Worked example on boron interstitials in crystals that contain boron: defect formation energy and maximum shift of a host atom

In the table, 6 boron interstitials in crystals that contain boron appear with their defect formation energy and maximum shift of a host atom. Each value was calculated with SevenNet-0 in SevenNet.

```
crystal  crystal structure                            defect  defect formation energy (eV)  max. shift of a host atom (Å)
Ga2BP3                  Cc  B interstitial, cell of 37 atoms                         1.368                          0.785
WB                I4_1/amd  B interstitial, cell of 33 atoms                         1.592                          0.884
Al5BN6                  R3  B interstitial, cell of 49 atoms                         2.199                          0.724
RuB2                  Pmmn  B interstitial, cell of 25 atoms                         2.287                          0.143
TaB2                P6/mmm  B interstitial, cell of 25 atoms                         3.311                          0.715
BN             zinc blende  B interstitial, cell of 33 atoms                         5.711                          0.699
```

The table showed a tendency for the defect formation energy to be lower in crystals whose maximum shift of a host atom was larger. Comparing the B interstitial in WB with the B interstitial in Ga2BP3 gave a counterexample. The maximum shift of a host atom of the B interstitial in WB, 0.884 Å, was larger than that of the B interstitial in Ga2BP3, 0.785 Å, whereas its defect formation energy, 1.592 eV, was higher than the 1.368 eV found for the B interstitial in Ga2BP3. At one end of the range stood the B interstitial in WB, with a maximum shift of a host atom of 0.884 Å, the largest maximum shift of a host atom in the table. At the other end stood the B interstitial in RuB2, with 0.143 Å. All defects were taken as neutral. Their energies referred to atoms exchanged with the pure elements.